Table of lattice parameter a and shear modulus, crystals of space group Im-3

The following table contains the lattice parameter a and shear modulus of 8 crystals of space group Im-3. All values are calculated, using PBEsol in the unnamed code.

| crystal | a (Å) | shear modulus (GPa) |
|---|---|---|
| IrP3 | 8.010 | 118.1 |
| IrAs3 | 8.484 | 90.2 |
| CoSb3 | 8.986 | 63.4 |
| FeSb3 | 9.045 | 47.9 |
| RhSb3 | 9.248 | 56.5 |
| IrSb3 | 9.277 | 64.2 |
| PdSb3 | 9.425 | 27.7 |
| IrBi3 | 9.670 | 43.1 |

There is a general tendency for the lattice parameter a to be smaller in crystals whose shear modulus is higher. The tendency does not hold for IrSb3 and FeSb3. Although the shear modulus of IrSb3 is higher (64.2 GPa, compared with 47.9 GPa), its lattice parameter a of 9.277 Å is larger than the 9.045 Å of FeSb3.

The shear modulus ranges from 27.7 GPa for PdSb3 to 118.1 GPa for IrP3. For the 5 entries that contain antimony, the shear modulus averages 51.9 GPa. The remaining entries average 83.8 GPa. For CoSb3 63.4 GPa, RhSb3 56.5 GPa, IrSb3 64.2 GPa, which differ only by one element taken down its group, no uniform direction of change in the shear modulus is found.